**Crystals of space group R3m that contain oxygen compared by elastic constant C13, shear modulus and Debye temperature**

Using MACE, the elastic constant C13, shear modulus and Debye temperature of 15 crystals of space group R3m that contain oxygen were calculated with MACE-MPA-0. The results are set out in the table below.

```
crystal	C13 (GPa)	shear modulus (GPa)	elastic Debye temperature (K)
ZrHf2SnO8	205.5	96.8	499.9
InFeNiO4	105.1	50.1	431.1
LuScO3	101.0	61.5	426.7
Zn3Cu2O5	91.0	25.6	316.4
MgRh4O8	85.0	28.5	321.3
Zn3CdO4	79.6	32.2	334.1
CdCuO2	73.3	17.9	239.7
CaZnPt3O8	71.0	32.0	284.5
Ga2CdO4	65.0	37.2	359.5
CdAl2O4	54.9	43.7	448.7
YAsO3	47.6	21.7	301.1
SrZrO2	44.7	31.6	326.0
SrTiO2	38.5	29.9	350.2
SrHfO2	23.9	22.9	233.3
CaHfO2	19.8	18.1	224.6
```

The shear modulus ranges from 17.9 GPa for CdCuO2 to 96.8 GPa for ZrHf2SnO8. By and large, shear modulus and Debye temperature rise together in this table, with a higher shear modulus usually meaning a higher Debye temperature. Not every pair fits, however. For CaZnPt3O8 and MgRh4O8 the shear modulus is 32.0 GPa and 28.5 GPa, and the Debye temperature is 284.5 K and 321.3 K, so the higher shear modulus here goes with the lower Debye temperature. LuScO3 and CdAl2O4 also run against the tendency. Although the shear modulus of LuScO3 is higher (61.5 GPa, compared with 43.7 GPa for CdAl2O4), its Debye temperature is lower, at 426.7 K as opposed to 448.7 K. In the series SrTiO2 29.9 GPa, SrZrO2 31.6 GPa, SrHfO2 22.9 GPa, only one element changes, moving down its group, but the shear modulus neither rises nor falls all the way.